## Calculated electron affinity and band gap of single layers

Below are 9 single layers with their electron affinity and band gap. We computed them with PBE+U, using VASP. Geometries were taken from an earlier relaxation with PBEsol.

<table>
<tr><th>crystal</th><th>electron affinity (eV)</th><th>band gap (eV)</th></tr>
<tr><td>ZnCdF4</td><td>4.7</td><td>4.36</td></tr>
<tr><td>ZnCdCl4</td><td>3.5</td><td>4.30</td></tr>
<tr><td>ZnCdBr4</td><td>3.5</td><td>3.49</td></tr>
<tr><td>ZrMo2O8</td><td>5.3</td><td>3.46</td></tr>
<tr><td>FeBrCl</td><td>4.0</td><td>2.45</td></tr>
<tr><td>ZnCdI4</td><td>3.9</td><td>2.25</td></tr>
<tr><td>MoO3</td><td>6.6</td><td>1.91</td></tr>
<tr><td>CuBrCl</td><td>5.7</td><td>1.00</td></tr>
<tr><td>MoS3</td><td>5.5</td><td>0.57</td></tr>
</table>

Across the table, the band gap ranges from 0.57 eV for MoS3 to 4.36 eV for ZnCdF4. In most cases, the crystal with the larger band gap has the smaller electron affinity. Compare ZnCdF4 and ZnCdBr4. ZnCdF4 has a larger band gap (4.36 eV, against 3.49 eV for ZnCdBr4), but a larger electron affinity (4.7 eV, against 3.5 eV). ZrMo2O8 and ZnCdI4 break the trend too. The band gap is 3.46 eV for ZrMo2O8 and 2.25 eV for ZnCdI4, so it is larger for ZrMo2O8. The electron affinity is 5.3 eV for ZrMo2O8 and 3.9 eV for ZnCdI4, so ZrMo2O8's electron affinity is larger. Of the crystals, 4 contain cadmium. Their mean band gap is 3.60 eV, against 1.88 eV for the others. With 3.49 eV and 3.46 eV, ZnCdBr4 and ZrMo2O8 are nearly equal in band gap. Their electron affinity is not: 3.5 eV versus 5.3 eV.